Table of calculated minimum direct gap, ionisation energy and electron affinity: films that contain indium

We calculate the minimum direct gap, ionisation energy and electron affinity of 8 films that contain indium with optB88-vdW, using CP2K 2026.2, and collect the values in the table below. A relaxation with r2SCAN precedes these calculations and supplies the crystal structures.

| crystal | crystal structure | film | minimum direct gap (eV) | ionisation energy (eV) | electron affinity (eV) |
|---|---|---|---|---|---|
| GaIn5N6(10-10) | P31m | 5.2 Å | 0.2 | 5.278 | 5.06 |
| Sc5InN6(100) | C2/m | 14.3 Å | 0.3 | 3.752 | 3.46 |
| InBP2(11-20) | R3m | 5.4 Å | 0.4 | 4.428 | 4.27 |
| GaIn4Sb5(100) | I-4m2 | 9.3 Å | 0.5 | 4.698 | 4.21 |
| YScInN3(010) | Imm2 | 7.0 Å | 1.4 | 4.144 | 2.92 |
| Ga4InP5(010) | Cm | 7.8 Å | 1.5 | 5.552 | 4.24 |
| GaInAs2(11-20) | R3m | 4.2 Å | 1.7 | 5.313 | 3.78 |
| Al3In2P5(11-20) | R3m | 4.0 Å | 2.2 | 6.016 | 3.86 |

GaIn5N6(10-10) marks the lower end of the minimum direct gap values with 0.2 eV, and Al3In2P5(11-20) the upper end with 2.2 eV. The table shows a tendency for the ionisation energy to increase along with the minimum direct gap. The tendency does not hold between YScInN3(010) and GaIn5N6(10-10): the minimum direct gap is 1.4 eV for YScInN3(010) and 0.2 eV for GaIn5N6(10-10), but the ionisation energy is 4.144 eV for YScInN3(010) and 5.278 eV for GaIn5N6(10-10), so YScInN3(010) has the lower ionisation energy.